**Computed minimum direct gaps for a set of crystals that contain indium**

Listed below are the minimum direct gaps of 19 crystals that contain indium, as obtained from calculations at the PBE0 level with VASP. Structural relaxation was carried out beforehand with a different method, PBEsol. The mean atomic mass given in the table is not a calculated quantity. It follows directly from the chemical formula.

| crystal | structure | minimum direct gap (eV) | mean atomic mass (u) |
|---|---|---|---|
| GaIn2Sb3 | I-4m2 | 0.9 | 110.8 |
| AlIn3P4 | P-4m2 | 2.6 | 61.9 |
| Sr2TaInO6 | Fm-3m | 6.7 | 56.7 |
| VInO4 | C2/m | 5.4 | 38.3 |
| GaInSb2 | P-4m2 | 1.1 | 107.0 |
| InGaZnO4 | R3m | 3.6 | 44.8 |
| GaInP2 | P-4m2 | 2.5 | 61.6 |
| InN | NiAs type | 1.1 | 64.4 |
| Y2AlInN4 | P2/m | 3.4 | 47.0 |
| InAlSb2 | F-43m | 2.0 | 96.3 |
| GaIn2Cu3Se6 | P-4m2 | 1.5 | 80.3 |
| In2CuSbS2 | I-4m2 | 1.0 | 79.8 |
| YAl2InN4 | C2/m | 3.9 | 39.2 |
| GaInCu2O4 | P-3m1 | 3.8 | 47.0 |
| Sc2AlInN4 | P3m1 | 3.5 | 36.0 |
| AlIn2AsP2 | Cm | 2.5 | 65.6 |
| GaInAsP | R3m | 1.3 | 72.6 |
| YInN2 | P-4m2 | 3.2 | 57.9 |
| VInO4 | P-42_1m | 3.2 | 38.3 |

- An inverse relation between minimum direct gap and mean atomic mass is apparent. Crystals whose minimum direct gap is larger generally have a lower mean atomic mass, though not in every case.
- An exception is Sr2TaInO6. Its minimum direct gap (6.7 eV) is larger than that of VInO4 (P-42_1m) (3.2 eV), yet its mean atomic mass, 56.7 u, is higher than the 38.3 u of VInO4 (P-42_1m).
- Sr2TaInO6 shows the largest minimum direct gap in the set, 6.7 eV, while the smallest minimum direct gap, 0.9 eV, is found for GaIn2Sb3.
- Of the crystals in the table, 5 contain oxygen. Their minimum direct gap averages 4.5 eV, against 2.2 eV for the others.